For 8 crystals of space group I4/mmm, we calculate the density, formation energy and mean nearest-neighbour distance with SevenNet-0, running the calculations in SevenNet 0.13.0, and collect the results in the table below. The mean atomic mass does not come from the calculations. It follows directly from the chemical formula.

| crystal | density (g/cm³) | formation energy (eV/atom) | mean nearest-neighbour distance (Å) | mean atomic mass (u) |
|---|---|---|---|---|
| HfTi2Si2 | 6.594 | -0.74 | 2.5313 | 66.08 |
| Lu2CuS4 | 6.564 | -1.20 | 2.4022 | 77.39 |
| Mg4CuO5 | 4.154 | -2.27 | 2.1181 | 24.08 |
| ZrW2N3 | 12.675 | -0.46 | 2.0823 | 83.49 |
| Cd3Te2Se | 6.758 | -0.36 | 2.9275 | 111.90 |
| CaPd2Ge2 | 6.829 | -0.72 | 2.6865 | 79.64 |
| Hf2TiN3 | 11.142 | -1.81 | 2.1841 | 74.48 |
| LaRu2P2 | 7.484 | -1.07 | 2.5225 | 80.60 |

- Crystals with a higher formation energy mostly have a higher mean atomic mass as well.
- Compare HfTi2Si2 with Lu2CuS4. The formation energy is higher for HfTi2Si2, -0.74 eV/atom against -1.20 eV/atom, and still the mean atomic mass of HfTi2Si2 is lower: 66.08 u against 77.39 u.
- No crystal here has a formation energy above that of Cd3Te2Se, -0.36 eV/atom, and none falls below that of Mg4CuO5, -2.27 eV/atom.